The net spin moment per atom and density of crystals that contain silicon

The following table contains the net spin moment per atom and density of 12 crystals that contain silicon. None of the values are measured. They were obtained from calculations with PBEsol in VASP.

| crystal | net moment per atom (μB) | density (g/cm³) |
|---|---|---|
| Li2NiSiO4 (Fmm2) | 0.000 | 3.43 |
| ZnCu2SiO4 (P-3m1) | 0.029 | 5.54 |
| Nb2Co2NiPtSi4 (C222) | 0.054 | 8.43 |
| Co2NiPtSi2Ge2 (Pmm2) | 0.057 | 9.41 |
| CoNi2Ir3Si3 (P3m1) | 0.130 | 11.48 |
| Co6Ni2Si3Ge (Pm) | 0.169 | 8.22 |
| MnCo3Si4 (R3) | 0.185 | 6.64 |
| FeCuSi2 (Pmn2_1) | 0.230 | 5.98 |
| CoNiW2Si2 (R-3m) | 0.233 | 10.27 |
| MnPtSiGe (P2_1) | 0.292 | 10.61 |
| La2MnFeSi2 (P-4m2) | 0.315 | 6.33 |
| MnNi2Si (P4_2/mmc) | 0.926 | 7.43 |

Sorting the crystals by density reveals no consistent pattern in their net spin moment per atom. The net spin moment per atom ranges from 0.000 μB for Li2NiSiO4 to 0.926 μB for MnNi2Si.

Whether all of these crystals can be prepared is not something calculations of this kind can show. Some of them have so far been described only in theory.